## Point defects in crystals that contain nitrogen: change in volume per atom and distance to the site's neighbours

I ran PBE calculations in VASP 6.6.1 for 13 point defects in crystals that contain nitrogen. The table gives the resulting change in volume per atom and distance to the site's neighbours for each of them.

| crystal | crystal structure | defect | change in volume (%) | mean distance to neighbours (Å) |
|---|---|---|---|---|
| CaN2 | I4/mmm | 25% C | 4.865 | 1.2250 |
| Al5InN6 | P31m | Sn-doped, cell of 36 atoms | 3.092 | 2.1479 |
| Hf2CN | P4/mmm | 12.5% S | 2.853 | 2.4708 |
| Sc5AlN6 | C2/m | 16.7% C | 2.031 | 2.2637 |
| Hf2Ti3CN4 | R3m | 8.33% B | 1.250 | 2.2790 |
| In4SbP2N | Pmm2 | 25% Sn | 1.125 | 2.3118 |
| TiMoN2 | P-6m2 | 12.5% C, +0.8% biaxial strain in the (0001) plane | 0.241 | 2.1732 |
| Sc3In2N5 | C2/m | O-doped, cell of 30 atoms | 0.071 | 2.3664 |
| YSc2Al2N5 | R3m | Hf-doped, cell of 40 atoms | -0.133 | 2.2110 |
| TaNb3N4 | P-6m2 | Mo-doped, cell of 32 atoms | -0.483 | 2.2187 |
| TaNbVN3 | R3 | Mo-doped, cell of 24 atoms | -0.767 | 2.1731 |
| Si3N4 | P6_3/m | B-doped, cell of 28 atoms | -2.449 | 1.6162 |
| ZnSnN2 | R3m | Al-doped, cell of 28 atoms | -3.160 | 1.9323 |

- The largest change in volume per atom in the table belongs to CaN2 with 25% C (4.865 %), the smallest to Al-doped ZnSnN2 (-3.160 %).
- Change in volume per atom does not follow distance to the site's neighbours here in any way I can make out.
- Sn-doped Al5InN6 and Mo-doped TaNbVN3 have nearly the same distance to the site's neighbours (2.1479 Å and 2.1731 Å) but clearly different changes in volume per atom (3.092 % and -0.767 %).